# A look at density, mean nearest-neighbour distance and formation energy across crystals of space group Pa-3

Here are 10 crystals of space group Pa-3, and for each one we've got the density, mean nearest-neighbour distance and formation energy, computed with PBE using Quantum ESPRESSO 7.5.

| crystal | density (g/cm³) | mean nearest-neighbour distance (Å) | formation energy (eV/atom) |
|---|---|---|---|
| HfS2O6 | 3.75 | 1.61 | -1.92 |
| MgO2 | 3.18 | 1.71 | -1.68 |
| PtSb2 | 10.36 | 2.72 | -0.46 |
| RhSe2 | 7.70 | 2.53 | -0.40 |
| OsS2 | 9.31 | 2.31 | -0.37 |
| CdSe2 | 5.84 | 2.55 | -0.33 |
| CoSe2 | 7.29 | 2.41 | -0.26 |
| PdSe2 | 7.12 | 2.50 | -0.25 |
| CuS2 | 4.31 | 2.18 | -0.11 |
| AuSb2 | 9.37 | 2.82 | -0.07 |

Roughly speaking, crystals with a higher density tend to have a larger mean nearest-neighbour distance too. OsS2 and CdSe2 don't follow the trend. The density of OsS2 is 9.31 g/cm³, that of CdSe2 5.84 g/cm³, yet OsS2 has the smaller mean nearest-neighbour distance: 2.31 Å against 2.55 Å. The range of mean nearest-neighbour distance runs from 1.61 Å for HfS2O6 up to 2.82 Å for AuSb2. The density of OsS2 is 9.31 g/cm³, that of AuSb2 is 9.37 g/cm³, so hardly any difference. Their mean nearest-neighbour distance, though, is 2.31 Å versus 2.82 Å.